We ran PBEsol calculations in VASP 6.6.1 for 16 cerium-doped crystals. The table gives the resulting distance to the site's neighbours and gap between filled and empty levels for each of them.

```
crystal,crystal structure,defect,mean distance to neighbours (Å),gap between filled and empty levels (eV)
BaTiO3,Amm2,"Ce-doped, cell of 30 atoms",2.720,0.00
La2Zr2O7,Fd-3m,"Ce-doped, cell of 44 atoms",2.517,0.18
Sc2AlGaO6,R3,"Ce-doped, cell of 40 atoms",2.338,0.17
Al3GaO6,R3,"Ce-doped, cell of 40 atoms",2.317,0.00
Sn3N4,Fd-3m,"Ce-doped, cell of 28 atoms",2.309,0.23
Al2O3,R-3c,"Ce-doped, cell of 40 atoms",2.305,0.21
In2O3,R-3c,"Ce-doped, cell of 30 atoms",2.304,0.00
Sc2AlInO6,R3,"Ce-doped, cell of 40 atoms",2.304,0.00
HfO2,P4_2/nmc,"Ce-doped, cell of 24 atoms",2.258,2.14
Al3InO6,R3,"Ce-doped, cell of 40 atoms",2.249,0.00
SiGeSnN4,I2_12_12_1,"Ce-doped, cell of 28 atoms",2.210,1.31
Si2GeN4,Cc,"Ce-doped, cell of 28 atoms",2.196,1.20
Si5GeN8,Cc,"Ce-doped, cell of 28 atoms",2.170,1.53
Si7Ge5N16,P1,"Ce-doped, cell of 28 atoms",2.170,1.50
Si3N4,P31c,"Ce-doped, cell of 28 atoms",2.162,1.50
SrTiO3,cubic perovskite,"Ce-doped, cell of 40 atoms",2.116,1.80
```

Crystals with a larger distance to the site's neighbours mostly have a smaller gap between filled and empty levels, though the trend is not strict. An exception to this trend shows up with Ce-doped Sn3N4 and Ce-doped Al3InO6. Although Ce-doped Sn3N4 has the larger distance to the site's neighbours of the two (2.309 Å against 2.249 Å), its gap between filled and empty levels is larger, at 0.23 eV against 0.00 eV. Ce-doped La2Zr2O7 does not follow the tendency either. Its distance to the site's neighbours of 2.517 Å is larger than the 2.304 Å of Ce-doped In2O3, while its gap between filled and empty levels of 0.18 eV is larger than that of Ce-doped In2O3, which is 0.00 eV. The largest distance to the site's neighbours belongs to Ce-doped BaTiO3 and the smallest distance to the site's neighbours to Ce-doped SrTiO3, with 2.720 Å and 2.116 Å respectively. Of all the crystals, 5 contain silicon. Their mean distance to the site's neighbours is 2.182 Å, against 2.340 Å for the remaining ones.